# Calculated c/a ratio and shortest interatomic distance for elemental crystals

Below are calculated values of the c/a ratio and shortest interatomic distance for 9 elemental crystals, obtained with r2SCAN in the unnamed plane-wave code.

| crystal | c/a | shortest distance (Å) |
|---|---|---|
| Ag (hcp) | 1.636 | 2.90 |
| Ti (P6/mmm) | 0.618 | 2.64 |
| Mg (hcp) | 1.633 | 3.17 |
| Ti (hcp) | 1.579 | 2.87 |
| Re (hcp) | 1.618 | 2.74 |
| Zr (hcp) | 1.587 | 3.19 |
| Os (hcp) | 1.576 | 2.68 |
| Cd (hcp) | 1.957 | 2.96 |
| S (P3_221) | 0.557 | 2.06 |

Cd stands out with the largest c/a ratio, 1.957, whereas the smallest value, 0.557, is found for S. The c/a ratio and the shortest interatomic distance broadly rise together: a larger c/a ratio usually comes with a larger shortest interatomic distance. Ag and Zr go against this tendency: with a c/a ratio of 1.636, Ag exceeds Zr (1.587) in this respect, yet its shortest interatomic distance, 2.90 Å, is smaller than that of Zr, 3.19 Å.